**Calculated band gap, effective hole mass and effective electron mass for crystals that contain antimony**

Calculations with PBE in CP2K 2026.2 provide the band gap, effective hole mass and effective electron mass of the 14 crystals that contain antimony compiled below. Geometries were taken from a prior relaxation with PBEsol. The mean atomic mass follows from the formula alone and was not calculated.

\begin{tabular}{lrrrr}
\hline
crystal & band gap (eV) & hole mass (mₑ) & mean atomic mass (u) & electron mass (mₑ) \\
\hline
Ga5SbAs2P2 (I-4m2) & 0.51 & 0.108 & 68 & 0.047 \\
Al4InSb2As3 (R3m) & 0.46 & 0.199 & 69 & 0.082 \\
Al2In3SbP4 (Cm) & 0.39 & 0.323 & 64 & 0.093 \\
Al2SbAs (P3m1) & 0.31 & 0.225 & 63 & 0.103 \\
Al5In3Sb2As2P4 (Cm) & 0.58 & 0.209 & 62 & 0.118 \\
Al4SbAs3 (Cm) & 0.91 & 0.259 & 57 & 0.124 \\
Al2InSb3 (Cm) & 0.69 & 0.147 & 89 & 0.149 \\
Al7InSb2As2P4 (Cm) & 0.69 & 0.261 & 51 & 0.218 \\
Cs4NaLiSb2Cl12 (I4/mmm) & 1.04 & 0.341 & 62 & 0.228 \\
Al5Sb2P3 (I-4m2) & 0.89 & 0.265 & 47 & 0.252 \\
Al8Sb3AsP4 (R3m) & 0.58 & 0.238 & 49 & 0.253 \\
HfFe2MoSb2 (R3m) & 0.39 & 1.744 & 105 & 0.394 \\
TaSbO4F2 (I-42m) & 1.73 & 3.750 & 51 & 0.429 \\
LaSbO4 (Pbcn) & 3.09 & 1.341 & 54 & 0.553 \\
\hline
\end{tabular}

With 0.553 mₑ, LaSbO4 shows the largest effective electron mass of the crystals listed, whereas Ga5SbAs2P2 shows the smallest effective electron mass, 0.047 mₑ. A larger effective electron mass generally goes with a larger effective hole mass in this set. The tendency does not hold for Al2InSb3 relative to Al2In3SbP4: with 0.149 mₑ against 0.093 mₑ, Al2InSb3 has the larger effective electron mass, but its effective hole mass of 0.147 mₑ is smaller than that of Al2In3SbP4, 0.323 mₑ. The 9 crystals that contain aluminium have a mean effective electron mass of 0.155 mₑ, the others one of 0.330 mₑ.